This page collects the surface energy and mean nearest-neighbour distance of 9 films that contain copper, as calculated with PET-OMat-S in UPET.

| crystal | crystal structure | film | surface energy (J/m²) | mean nearest-neighbour distance (Å) |
|---|---|---|---|---|
| Cu2GeS3(010) | Imm2 | 11.0 Å | 0.3 | 2.230 |
| CuAg2Sn(100) | Pmn2_1 | 9.5 Å | 0.6 | 2.805 |
| MgCuO3(0001) | R-3 | 9.1 Å | 0.7 | 1.949 |
| Cu3Sn(100) | Pmmn | 6.4 Å | 1.0 | 2.621 |
| AlGaCu(110) | half-Heusler | 6.1 Å | 1.1 | 2.497 |
| NiCu4(001) | C2/m | 5.4 Å | 1.7 | 2.456 |
| CoCu(001) | P2/m | 12.1 Å | 1.7 | 2.440 |
| CoCu2Ru(11-20) | P3m1 | 7.7 Å | 2.1 | 2.458 |
| Ti2AlCu(001) | P2_1/m | 7.5 Å | 2.1 | 2.613 |

The table shows no clear relationship between the mean nearest-neighbour distance and the surface energy.